Worked example: the maximum gap near the Fermi level and defect formation energy of point defects in crystals that contain lithium

For 8 point defects in crystals that contain lithium, the maximum gap near the Fermi level and defect formation energy were computed with PBE. The program used was Quantum ESPRESSO. The table summarises the results.

| crystal | crystal structure | defect | max. gap near the Fermi level (eV) | defect formation energy (eV) |
|---|---|---|---|---|
| LiMgN | Imm2 | F interstitial, −2.4% biaxial strain in the (110) plane, cell of 25 atoms | 2.366 | −1.5 |
| NaLiNb2O6 | R3 | Li-on-Na antisite, cell of 40 atoms | 3.309 | −0.3 |
| Li5CuSO2 | P4/mmm | S-on-Cu antisite, cell of 36 atoms | 2.461 | 1.5 |
| Li2CuO2 | Immm | O vacancy, cell of 24 atoms | 0.484 | 2.5 |
| LiAuS | Fddd | Li vacancy, cell of 23 atoms | 1.633 | 2.6 |
| LiCrO2 | C2/m | Li vacancy, cell of 31 atoms | 1.366 | 2.7 |
| Li2TaNbO6 | Amm2 | Nb-on-Li antisite, cell of 30 atoms | 2.233 | 3.5 |
| Li6ZnO4 | P4_2/nmc | O vacancy, cell of 43 atoms | 2.576 | 5.2 |

For the crystals listed, defect formation energy and maximum gap near the Fermi level appear to be unrelated. Of the crystals in the table, the Li-on-Na antisite in NaLiNb2O6 has the largest maximum gap near the Fermi level, 3.309 eV, and the O vacancy in Li2CuO2 has the smallest, 0.484 eV. Each defect is neutral, and its energy is taken relative to the pure elements, with which atoms are exchanged.